# Mean nearest-neighbour distance and density of crystals that contain molybdenum

Using the chgnet package and CHGNet 0.3.0, the mean nearest-neighbour distance and density were calculated for 18 crystals that contain molybdenum, as listed in the table below. The column for the mean atomic mass is taken from the formula rather than from the calculations.

| crystal | structure | mean atomic mass (u) | mean nearest-neighbour distance (Å) | density (g/cm³) |
|---|---|---|---|---|
| Na2MoO4 | spinel | 29.42 | 1.984 | 3.461 |
| VMoO5 | I4mm | 32.41 | 1.852 | 3.109 |
| VMoO5 | Amm2 | 32.41 | 1.882 | 4.091 |
| Li2MoSnO6 | R3 | 32.45 | 1.992 | 4.562 |
| Fe2MoB4 | Immm | 35.84 | 1.941 | 7.151 |
| Al3WMo2O12 | C2/m | 36.04 | 1.937 | 5.678 |
| Sr2MgMoO6 | I4/m | 39.15 | 2.096 | 5.084 |
| Zr2HfMoO8 | Pmm2 | 48.74 | 2.083 | 7.080 |
| W2MoO9 | P4/mmm | 50.64 | 1.928 | 5.855 |
| WMoO5 | I4mm | 51.40 | 1.879 | 4.622 |
| W3MoO12 | Im-3m | 52.47 | 1.928 | 6.061 |
| MoB | Cmcm | 53.38 | 2.089 | 8.469 |
| MoN | rock salt | 54.98 | 2.125 | 8.829 |
| ZrWMo4N6 | P3m1 | 61.91 | 2.191 | 9.735 |
| Cr3Mo3Si2 | R32 | 62.50 | 2.433 | 7.759 |
| Ta4MoC5 | R-3m | 87.98 | 2.211 | 13.151 |
| W3Mo4 | Fmmm | 133.62 | 2.741 | 13.812 |
| WMo | Cmme | 139.90 | 2.742 | 14.427 |

WMo has the largest mean nearest-neighbour distance in the table, at 2.742 Å, and VMoO5 (I4mm) the smallest, at 1.852 Å. A higher density tends to come with a larger mean nearest-neighbour distance in this table. Fe2MoB4 does not fit this tendency. Its density is higher than that of Sr2MgMoO6 (7.151 g/cm³ against 5.084 g/cm³), yet its mean nearest-neighbour distance is smaller (1.941 Å against 2.096 Å). Likewise, W3MoO12 does not follow the pattern relative to Li2MoSnO6. Its density is higher (6.061 g/cm³, compared with 4.562 g/cm³ for Li2MoSnO6), and yet its mean nearest-neighbour distance of 1.928 Å is smaller than the value of 1.992 Å for Li2MoSnO6.